**Calculated maximum shift of a host atom and outward shift of the neighbours of silicon vacancies**

This report covers 14 silicon vacancies. Their maximum shift of a host atom and outward shift of the neighbours were obtained from PBEsol calculations carried out in VASP 6.6.1 and are given in the following table.

| crystal | crystal structure | defect | max. shift of a host atom (Å) | mean outward shift of neighbours (Å) |
|---|---|---|---|---|
| SiO2 | P4_2/mnm | Si vacancy, +1.5% biaxial strain in the (001) plane, cell of 23 atoms | 0.15 | 0.117 |
| Si3Ge3N8 | P-6 | Si vacancy, cell of 27 atoms | 0.20 | 0.095 |
| Si2N2O | Cmc2_1 | Si vacancy, cell of 29 atoms | 0.24 | 0.086 |
| Si5GeN8 | Pm | Si vacancy (site 2 of 5), cell of 27 atoms | 0.12 | 0.065 |
| Pt2Si3 | P6_3/mmc | Si vacancy (6-fold site), cell of 29 atoms | 0.06 | 0.060 |
| Zr3HfSi4S4 | I4mm | Si vacancy, cell of 23 atoms | 0.08 | -0.004 |
| Co2NiSi6 | P-3m1 | Si vacancy (next to 3 Co, 1 Ni and 6 Si), cell of 35 atoms | 0.09 | -0.009 |
| WMoSi4 | Cmmm | Si vacancy (next to 2 Mo, 5 Si and 3 W), cell of 35 atoms | 0.15 | -0.030 |
| Ti3TaSi8 | Cm | Si vacancy (site 1 of 6), cell of 23 atoms | 0.29 | -0.044 |
| Si7Ge | P-43m | Si vacancy (next to 1 Ge and 3 Si), cell of 31 atoms | 0.36 | -0.172 |
| LaNbSi2O8 | I-4m2 | Si vacancy (site 2 of 2), cell of 35 atoms | 0.55 | -0.219 |
| Si9Ge | R3m | Si vacancy (site 5 of 9), cell of 29 atoms | 0.52 | -0.282 |
| Si10GeSn | Cm | Si vacancy (site 1 of 10), cell of 35 atoms | 0.51 | -0.317 |
| Si3H | – | Si vacancy (site 3 of 3), sheet, cell of 31 atoms | 1.16 | -0.420 |

The values of outward shift of the neighbours are bounded by those of the Si vacancy in SiO2 and the Si vacancy in Si3H, at 0.117 Å and -0.420 Å respectively. In general, the larger the outward shift of the neighbours, the smaller the maximum shift of a host atom, with some exceptions. One departure from the trend concerns the Si vacancy in SiO2 and the Si vacancy in Pt2Si3. With an outward shift of the neighbours of 0.117 Å, the Si vacancy in SiO2 lies above the Si vacancy in Pt2Si3 at 0.060 Å, but its maximum shift of a host atom, 0.15 Å, is larger than that of the Si vacancy in Pt2Si3, 0.06 Å. A further exception is found for the Si vacancy in Si3Ge3N8 and the Si vacancy in Zr3HfSi4S4. The outward shift of the neighbours of the Si vacancy in Si3Ge3N8 is larger (0.095 Å against -0.004 Å), yet its maximum shift of a host atom is larger than that of the Si vacancy in Zr3HfSi4S4 (0.20 Å against 0.08 Å). Averaged over the 3 crystals that contain nitrogen, the outward shift of the neighbours is 0.082 Å. For the remaining crystals the mean is -0.120 Å.